For 11 crystals of space group I4/mcm, the volume per atom, transverse speed of sound, maximum zone-centre phonon frequency without LO shift and longitudinal speed of sound were calculated with PET-MAD-S 1.6 using UPET 0.3.1, and the results are given below.

```
crystal	volume per atom (Å³)	transverse speed of sound (km/s)	max. phonon at Γ, no LO shift (cm⁻¹)	longitudinal speed of sound (km/s)
Th2Sn	30.46	1.56	156	3.05
Th2Ag	27.91	1.48	167	3.04
Hf2Rh	19.23	1.46	222	3.56
Ga2Pd	16.14	1.73	254	4.03
Th2Al	28.27	1.59	265	3.04
Al5Cu	15.95	3.35	383	6.46
Al5Pd	16.66	3.51	434	6.40
Al5Pt	16.52	3.33	471	5.99
KClF4	16.73	1.85	499	3.68
KHBr2	27.71	1.63	805	2.85
KHCl2	23.46	2.23	834	3.94
```

Crystals with a larger volume per atom mostly had a lower longitudinal speed of sound. Th2Sn and KHBr2 did not follow this tendency. Th2Sn had the larger volume per atom of the two (30.46 Å³ against 27.71 Å³), but its longitudinal speed of sound of 3.05 km/s was higher than the 2.85 km/s of KHBr2.